## Defect formation energy and maximum atomic spin moment for a set of tin vacancies

Below are defect formation energy and maximum atomic spin moment for 15 tin vacancies, as obtained from calculations with r2SCAN in the unnamed plane-wave code.

```
crystal     crystal structure                                       defect  defect formation energy (eV)  max. spin moment of an atom (μB)
FeCu2SnSe4              I-42m                 Sn vacancy, cell of 31 atoms                         2.117                             3.406
Cd2SnO4                  Pbam                 Sn vacancy, cell of 27 atoms                        11.402                             0.840
HfSn3O8                  C222   Sn vacancy (site 2 of 2), cell of 35 atoms                        12.579                             0.816
GeSn3O8                  P2/m   Sn vacancy (site 1 of 2), cell of 47 atoms                        13.169                             0.726
SiGe3Sn2N8                R3m   Sn vacancy (4-fold site), cell of 27 atoms                         7.719                             0.688
SnSiO4                 C222_1                 Sn vacancy, cell of 23 atoms                        11.262                             0.667
Ge2SnN4                P2_1/m                 Sn vacancy, cell of 27 atoms                         7.732                             0.649
MgZnSn2O6                  R3   Sn vacancy (site 1 of 2), cell of 39 atoms                        10.660                             0.641
Mg2GeSnO6                  R3                 Sn vacancy, cell of 39 atoms                        10.899                             0.622
Ba3ZrSn2O9              P-3m1                 Sn vacancy, cell of 44 atoms                        12.100                             0.576
Cd2GeSnO6                  R3                 Sn vacancy, cell of 39 atoms                        10.421                             0.549
CdSnO3                    R32                 Sn vacancy, cell of 29 atoms                        11.118                             0.520
Ba2TiSnO6                Amm2                 Sn vacancy, cell of 39 atoms                        11.528                             0.376
Os3Sn15O14                 Cm  Sn vacancy (site 5 of 11), cell of 31 atoms                         4.941                             0.322
Si3SnC4                 P-43m                 Sn vacancy, cell of 63 atoms                         5.126                             0.289
```

Of all entries, the Sn vacancy in GeSn3O8 shows the highest defect formation energy (13.169 eV) and the Sn vacancy in FeCu2SnSe4 the lowest (2.117 eV). Maximum atomic spin moment and defect formation energy show no consistent connection in these data. The 11 crystals that contain oxygen have a mean defect formation energy of 10.916 eV. For the others the mean is 5.674 eV.

The energies below are for neutral defects and assume that atoms are exchanged with the pure elements.